# Crystals of space group P-3m1 compared by Debye temperature and elastic constant C13

The table below lists the Debye temperature and elastic constant C13 of 13 crystals of space group P-3m1, as calculated with PET-OMAD-S in UPET.

```
crystal       elastic Debye temperature (K)  C13 (GPa)
CaAl2Ga2                             261.05       35.2
MgHg2N2                              273.71       87.1
ZrCu2N2                              474.91      153.4
Hf2TaC2N                             514.51      170.7
Nb2C                                 386.89      117.2
BaMg2As2                             306.85       25.1
Ta2NbC3                              516.72      226.3
Zr3Hf3Al6C10                         664.47       96.8
TaMo3N4                              657.05      214.5
Hf2VN3                               500.02      198.1
CdPb2Se3                             180.22       44.4
Y3Mg2Al                              292.12       15.0
Ta2Nb4C3                             380.74      127.1
```

At the upper end of the elastic constant C13 values stands Ta2NbC3, with 226.3 GPa. At the lower end stands Y3Mg2Al, with 15.0 GPa. The elastic constant C13 and the Debye temperature tend to increase together: where the elastic constant C13 is higher, the Debye temperature is mostly higher too. Hf2VN3 and Zr3Hf3Al6C10 illustrate that the relation is not strict: Hf2VN3 has the higher elastic constant C13 of the two (198.1 GPa against 96.8 GPa), yet the lower Debye temperature (500.02 K against 664.47 K). Of the crystals listed, 4 contain tantalum. Their elastic constant C13 averages 184.7 GPa, while the remaining crystals average 85.8 GPa.